Calculated values of density, volume per atom and formation energy follow for 8 crystals that contain tin. Method: PBEsol. Program: VASP. The column of mean atomic mass needs no calculation, only the formula.

| crystal | structure | density (g/cm³) | volume per atom (Å³) | mean atomic mass (u) | formation energy (eV/atom) |
|---|---|---|---|---|---|
| Sn2OF5 | C2/m | 5.027 | 14.4 | 43.55 | -2.307 |
| Li2Sn2C3 | R3m | 4.916 | 13.9 | 41.05 | 0.867 |
| Ba3Ti2SnO9 | Pmm2 | 6.483 | 13.2 | 51.36 | -2.952 |
| NbFeSn2O6 | P4/mmm | 6.607 | 12.1 | 48.22 | -1.709 |
| In2CdSnAs3P | P1 | 5.425 | 27.4 | 89.56 | -0.129 |
| WSnO5 | C2 | 7.605 | 11.9 | 54.65 | -1.918 |
| SiSnPb2O8 | P2 | 8.170 | 11.7 | 57.43 | -1.537 |
| Cs3Sn2PbBr9 | P-3m1 | 4.437 | 39.0 | 104.17 | -1.373 |

Cs3Sn2PbBr9 has the largest volume per atom in the table, at 39.0 Å³, and SiSnPb2O8 the smallest, at 11.7 Å³. Crystals with a higher density mostly have a smaller volume per atom. In2CdSnAs3P goes against this. Its density is higher than that of Li2Sn2C3 (5.425 g/cm³ against 4.916 g/cm³), yet its volume per atom is larger (27.4 Å³ against 13.9 Å³). Why is In2CdSnAs3P denser than Li2Sn2C3 when its volume per atom is larger? Its atoms are heavier on average, at 89.56 u against 41.05 u. Density is mean atomic mass over volume per atom, and here the mass wins. Some of these crystals exist only on paper. Calculations of this sort do not show whether they can all be made.